The change in volume per atom and distance to the site's neighbours of point defects in crystals that contain tin

The table lists the change in volume per atom and distance to the site's neighbours of 9 point defects in crystals that contain tin, all calculated with optB88-vdW in SIESTA 5.4.2.

```
crystal,crystal structure,defect,change in volume (%),mean distance to neighbours (Å)
IrSn2,fluorite,12.5% Ge,-2.167,2.71
SiGe2Sn,R3m,14.3% B,-3.078,2.22
CuAg2Sn,P2_1/m,"25% Pb, −1.2% biaxial strain in the (001) plane",13.683,3.21
SnS2,P6_3mc,12.5% Hf,-0.307,2.59
Sn4Se3S5,P3m1,25% Bi,1.971,2.89
TiSnSe4,P3m1,"Cl-doped, cell of 24 atoms",-0.338,2.66
CuAu2Sn3,P-3m1,16.7% Sb,0.832,2.88
Sn2Se3S,P2_1/m,12.5% In,-1.843,2.77
SnPbO2,Imma,25% Al,-3.677,1.88
```

As a rule, though not without exceptions, a larger distance to the site's neighbours goes with a larger change in volume per atom in this table. The tendency does not hold for IrSn2 with 12.5% Ge and SnS2 with 12.5% Hf. The distance to the site's neighbours of IrSn2 with 12.5% Ge is larger (2.71 Å against 2.59 Å), but its change in volume per atom is smaller (−2.167 % against −0.307 %). Of all entries, CuAg2Sn with 25% Pb shows the largest change in volume per atom and SnPbO2 with 25% Al the smallest change in volume per atom.